The table lists the Debye temperature, entropy at 298 K and linear thermal expansion coefficient at 300 K of 9 crystals of space group P4/mmm, calculated with PBE in Quantum ESPRESSO.

```
crystal,elastic Debye temperature (K),entropy at 298 K (J/(K·mol of atoms)),linear thermal expansion at 300 K (×10⁻⁶/K)
Na2BrCl,244.71,41.6,46
CaPbS2,283.29,37.6,17
Na2HF,471.77,23.4,37
ScInN2,600.41,21.6,11
Sr2TeSe,227.44,45.3,18
RbKCl2,192.81,46.4,42
CaMgS2,490.75,29.8,22
MgZnO2,639.60,19.7,13
Sr2SeS,288.84,38.6,16
```

A higher Debye temperature tends to come with a lower entropy at 298 K. Compare CaMgS2 and Na2HF. With 490.75 K, the Debye temperature of CaMgS2 is higher than the 471.77 K of Na2HF, yet its entropy at 298 K, 29.8 J/(K·mol of atoms), is higher than 23.4 J/(K·mol of atoms). The Debye temperature ranges from 192.81 K for RbKCl2 to 639.60 K for MgZnO2.